Crystals with the Heusler structure: lattice parameter a, elastic constant C12 and maximum zone-centre phonon frequency without LO shift

This table covers 10 crystals with the Heusler structure. Listed are lattice parameter a, elastic constant C12 and maximum zone-centre phonon frequency without LO shift, calculated at the PET-OMat-S level with UPET.

```
crystal   a (Å)  C12 (GPa)  max. phonon at Γ, no LO shift (cm⁻¹)
MgZn2Hg  6.6592      64.83                                 181.3
MgAlAg2  6.5151      72.13                                 232.4
TbGaAg2  6.8450      72.30                                 132.8
InCo2Ge  6.0673     103.85                                 203.2
CuAgPd2  6.2393     129.72                                 191.6
TiCr2Mo  6.0246     146.36                                 295.1
Ni2AgSi  5.8624     167.91                                 235.5
AlCu2Ru  5.9203     173.66                                 266.4
TiNi2Cu  5.7952     183.52                                 253.3
Ni2CuMo  5.8119     216.15                                 231.6
```

Elastic constant C12 is highest for Ni2CuMo (216.15 GPa) and lowest for MgZn2Hg (64.83 GPa). Crystals with a higher elastic constant C12 mostly have a smaller lattice parameter a. TbGaAg2 and MgZn2Hg run against this tendency. TbGaAg2 has the higher elastic constant C12, 72.30 GPa against 64.83 GPa, yet its lattice parameter a is larger: 6.8450 Å against 6.6592 Å. Mean elastic constant C12 is 189.19 GPa for the 3 crystals that contain nickel and 108.98 GPa for the rest.